# Volume per atom and density for a set of crystals with the spinel structure

Below, 10 crystals with the spinel structure are listed together with their volume per atom and density. All values were computed in UPET 0.3.1 with PET-OMAD-S.

```
crystal,volume per atom (Å³),density (g/cm³)
Mg2TiO4,10.508,3.6
CaCo2O4,10.473,5.0
Al2CdSe4,22.584,5.1
Y2CdSe4,27.971,5.1
In2HgS4,22.970,5.8
Lu2ZnS4,21.768,5.9
ZnGa2O4,10.379,6.1
CuIr2S4,16.704,8.2
Au2MoO4,14.481,9.1
MgIr2O4,11.499,9.8
```

Neither a rising nor a falling trend of the density with the volume per atom can be identified in these data. Density follows directly from two quantities: the mean atomic mass and the volume per atom. Their ratio, in u/Å³, is converted to g/cm³ by the factor 1.6605.